The following table gives work function and density of states near the Fermi level for 7 sheets that contain sulfur. The values were obtained from rev-vdW-DF2 calculations performed with VASP. All calculations start from geometries previously relaxed with PBE+D3(BJ).

| crystal | form | work function (eV) | DOS within 0.2 eV of the Fermi level (states/eV per atom) |
|---|---|---|---|
| NbS2 | 3 layers | 6.3 | 0.848 |
| ScNbS4 | 2 layers | 6.3 | 0.117 |
| TaMoS4 | 2 layers | 6.2 | 0.451 |
| NbWS4 | 2 layers | 6.1 | 0.477 |
| Cr2MoS6 | single layer | 5.7 | 0.597 |
| TaS2 | 4 layers | 5.3 | 0.490 |
| ReMoS4 | 2 layers | 4.6 | 0.464 |

The highest density of states near the Fermi level in the table belongs to NbS2 (0.848 states/eV per atom). The lowest belongs to ScNbS4 (0.117 states/eV per atom). For these crystals, work function and density of states near the Fermi level vary largely independently of one another.